# Crystals of space group P6_3/mmc: elastic constant C13 and bulk modulus

We calculate the elastic constant C13 and bulk modulus of 12 crystals of space group P6_3/mmc with PBEsol, using the unnamed code, and collect the results in the table below.

```
crystal    C13 (GPa)  bulk modulus (GPa)
Rb3Cr2Cl9       5.09               12.65
Rb3Mo2Cl9       5.62               12.77
Rb3W2Cl9        7.78               14.02
NaLiS2          5.86               31.90
BaAgBi         20.90               39.57
BaTaS3         23.77               57.05
Ge             25.07               65.50
SrRhAs         40.91               81.14
ThAl3          62.64               90.63
InCuO2        109.15              134.69
Zr2GaC         73.41              137.70
Ti3Al3C5      100.21              211.65
```

The elastic constant C13 ranges from 5.09 GPa for Rb3Cr2Cl9 to 109.15 GPa for InCuO2. Crystals with a higher bulk modulus mostly have a higher elastic constant C13 as well. Compare NaLiS2 with Rb3W2Cl9: NaLiS2 has the higher bulk modulus, 31.90 GPa against 14.02 GPa, while its elastic constant C13 of 5.86 GPa is lower than the 7.78 GPa of Rb3W2Cl9. Each step down the group in Rb3Cr2Cl9 5.09 GPa, Rb3Mo2Cl9 5.62 GPa, Rb3W2Cl9 7.78 GPa brings a rise in the elastic constant C13. On average, the elastic constant C13 comes to 6.16 GPa for the 3 crystals that contain chlorine and to 51.32 GPa for the rest.